### Results for films with (11-20) faces: minimum direct gap, ionisation energy and electron affinity

We calculated the minimum direct gap, ionisation energy and electron affinity of 10 films with (11-20) faces with PBE0@PBE, using GPAW, and collected the results in this table. Before these calculations, all structures had been relaxed with PBEsol.

| crystal | crystal structure | film | minimum direct gap (eV) | ionisation energy (eV) | electron affinity (eV) |
|---|---|---|---|---|---|
| Al2AsP(11-20) | R3m | 5.9 Å | 1.6 | 6.2 | 4.641 |
| AlAs(11-20) | wurtzite | 6.0 Å | 2.7 | 6.2 | 3.938 |
| Cd2PI(11-20) | P3m1 | 10.9 Å | 2.4 | 5.8 | 3.368 |
| Be2CdHgS4(11-20) | P3m1 | 7.5 Å | 3.5 | 6.8 | 3.325 |
| ZnCdTe2(11-20) | R3m | 6.6 Å | 3.1 | 6.1 | 3.092 |
| Li2TaNbO6(11-20) | R-3 | 7.7 Å | 5.4 | 8.5 | 3.091 |
| TlBiS2(11-20) | R-3m | 8.2 Å | 2.8 | 5.5 | 2.780 |
| Mg3P2(11-20) | P-3m1 | 12.4 Å | 2.3 | 5.0 | 2.779 |
| RbBa2PCl2(11-20) | P-6m2 | 8.9 Å | 2.2 | 3.5 | 1.300 |
| Rb4PdPtC4(11-20) | P-3m1 | 5.3 Å | 2.1 | 2.5 | 0.432 |

There is a general tendency here: the electron affinity is mostly larger where the ionisation energy is higher. Compare Li2TaNbO6(11-20) with Cd2PI(11-20). Although the ionisation energy of Li2TaNbO6(11-20) is higher (8.5 eV against 5.8 eV), its electron affinity is smaller, at 3.091 eV against 3.368 eV.